Mean nearest-neighbour distance and formation energy across crystals of space group C2/m

The table lists mean nearest-neighbour distance and formation energy for 7 crystals of space group C2/m, calculated with PBEsol in VASP. Mean atomic mass is not a calculated result. It follows from the formula.

```
crystal     mean nearest-neighbour distance (Å)  mean atomic mass (u)  formation energy (eV/atom)
Cd3Ag2Sn                                 2.9754                111.95                        0.01
Al7Ni                                    2.6666                 30.95                       −0.11
WMo3N4                                   2.1582                 65.96                       −0.58
BaSr3Li4P4                               2.7458                 45.99                       −0.98
Sc3In2N5                                 2.2349                 43.45                       −1.16
Cd2GeSn2O8                               1.9977                 50.99                       −1.46
LaCO                                     2.0075                 55.64                       −1.93
```

Crystals with a larger mean nearest-neighbour distance mostly have a higher formation energy as well. BaSr3Li4P4 and Al7Ni break the pattern. Mean nearest-neighbour distance: 2.7458 Å for BaSr3Li4P4, 2.6666 Å for Al7Ni. Formation energy: −0.98 eV/atom for BaSr3Li4P4, −0.11 eV/atom for Al7Ni, so the formation energy of BaSr3Li4P4 is lower.